**Density of states near the Fermi level and defect formation energy of point defects in crystals that contain silicon**

For 16 point defects in crystals that contain silicon I calculated the density of states near the Fermi level and defect formation energy with PBEsol in the unnamed code. The results are in the table that follows.

```
crystal      crystal structure                                                       defect  DOS within 0.4 eV of the Fermi level (states/eV per atom)  defect formation energy (eV)
PtSi                      Pnma                          Si-on-Pt antisite, cell of 32 atoms                                                      0.287                           4.5
TaWSi4                    C2/m                           Si-on-W antisite, cell of 36 atoms                                                      0.234                           3.7
Pd5PtSi2Ge                  Pm         Si vacancy (next to 8 Pd and 1 Pt), cell of 26 atoms                                                      0.355                           3.2
Sc2AlSi2                P4/mbm                                 Si vacancy, cell of 29 atoms                                                      0.449                           2.1
Zr3TiPt4Si4                 Pm            Si-on-Pt antisite (site 1 of 4), cell of 24 atoms                                                      0.430                           2.1
WSiGe                       Cm          Si vacancy (next to 5 Ge and 5 W), cell of 35 atoms                                                      0.310                           2.0
Ni3PdSi4                    Pm                   Si vacancy (site 2 of 4), cell of 31 atoms                                                      0.286                           1.8
Hf2SiGeTe2               P-4m2                          Si-on-Te antisite, cell of 24 atoms                                                      0.245                           1.7
BaPtSi3                   I4mm                             C interstitial, cell of 26 atoms                                                      0.328                           1.7
Co3NiSi8                  Cmmm  Ni-on-Si antisite (next to 2 Co and 2 Ni), cell of 24 atoms                                                      0.416                           1.3
W4Si5Ge3                    Cm                             H interstitial, cell of 37 atoms                                                      0.177                           1.1
CoAuSi2                 Pmn2_1                          Si-on-Au antisite, cell of 32 atoms                                                      0.397                           0.5
HfTiIr2Si4                  Pm                   Si vacancy (site 4 of 4), cell of 31 atoms                                                      0.543                           0.4
Si2Ge3Sn                  P3m1            Ge-on-Si antisite (site 1 of 2), cell of 24 atoms                                                      0.092                          -0.1
Ti4Ni3IrSi4                 Pm            Ir-on-Ni antisite (site 3 of 3), cell of 24 atoms                                                      0.622                          -0.2
Si4GeC2                    R3m                   Si vacancy (site 1 of 8), cell of 41 atoms                                                      0.191                          -0.9
```

Of all entries, the Si-on-Pt antisite in PtSi shows the highest defect formation energy (4.5 eV), while the Si vacancy in Si4GeC2 shows the lowest defect formation energy (-0.9 eV). I see no clear relation between density of states near the Fermi level and defect formation energy in this table. The 4 crystals that contain platinum have a mean defect formation energy of 2.9 eV. For the others the mean is 1.1 eV. Defect energies are given for neutral defects, with atoms exchanged with the pure elements.